## Distance to the site's neighbours and density of states near the Fermi level for point defects in crystals that contain copper

For 13 point defects in crystals that contain copper we calculated the distance to the site's neighbours and density of states near the Fermi level with PBEsol in VASP. The values are set out in the following table.

```
crystal   crystal structure                                             defect  mean distance to neighbours (Å)  DOS within 0.4 eV of the Fermi level (states/eV per atom)
Nb2AlCu                Pmmm  12.5% Ga, −0.5% biaxial strain in the (001) plane                             2.80                                                       0.65
CaCu5                P6/mmm                          Y-doped, cell of 36 atoms                             3.09                                                       0.41
Cu5W                 P6_322                                             25% Nb                             2.61                                                       0.64
Cu3Pt            Cu3Au type                         Pd-doped, cell of 32 atoms                             2.63                                                       0.45
ZrCuSi2              P4/nmm                         Al-doped, cell of 32 atoms                             2.75                                                       0.42
Al4Cu                I4/mmm                                              5% Ge                             2.78                                                       0.33
ZrCuSiAs             P4/nmm      25% Ge, +2% biaxial strain in the (001) plane                             2.73                                                       0.22
ZnCuO2                 P3m1                                             25% Ga                             1.88                                                       0.58
Al2Cu2Rh                R3m                                           7.14% Si                             2.63                                                       0.47
Cu3Pd                P4/mmm      25% Au, −2% biaxial strain in the (001) plane                             2.60                                                       0.30
CuPdP                 P-62m                                            11.1% S                             2.50                                                       0.41
CoCuBC                 Amm2                         Ru-doped, cell of 32 atoms                             2.26                                                       0.54
MgCuBi         half-Heusler                         Ge-doped, cell of 24 atoms                             2.57                                                       0.17
```

The highest density of states near the Fermi level belongs to Nb2AlCu with 12.5% Ga (0.65 states/eV per atom) and the lowest to Ge-doped MgCuBi (0.17 states/eV per atom). For this set of crystals, knowing the distance to the site's neighbours gives little guide to the density of states near the Fermi level. Cu5W with 25% Nb and Cu3Pd with 25% Au are almost level on distance to the site's neighbours, at 2.61 Å and 2.60 Å, yet the density of states near the Fermi level is 0.64 states/eV per atom for the one and 0.30 states/eV per atom for the other.